## Band gaps in crystals that contain oxygen

This entry lists 9 crystals that contain oxygen together with their band gaps, which I obtained from SCAN calculations in VASP. Before these calculations I relaxed the structures with PBE. The mean atomic mass is not a result of the calculations. It follows directly from the formula.

| crystal | structure | band gap (eV) | mean atomic mass (u) |
|---|---|---|---|
| Ba2TaAlO6 | P4/mmm | 1.16 | 57.9 |
| BiVO4 | I4_1/amd | 2.93 | 54.0 |
| CdCoO2 | P4/mmm | 0.00 | 50.8 |
| BaSr2Ru3O9 | P4/mmm | 0.00 | 50.7 |
| Sr2HfTiO6 | P4/mmm | 2.81 | 49.8 |
| TiWO4 | Cmmm | 0.00 | 49.3 |
| HfSiO4 | I4_1/amd | 5.73 | 45.1 |
| MgZrO3 | I4/mcm | 2.63 | 32.7 |
| SrCu2B2O6 | I4/mcm | 1.27 | 30.2 |

There is no clear tendency linking the band gap to the mean atomic mass among these crystals. BaSr2Ru3O9 and Sr2HfTiO6 are almost equal in mean atomic mass, at 50.7 u and 49.8 u. Their band gaps, 0.00 eV and 2.81 eV, are not.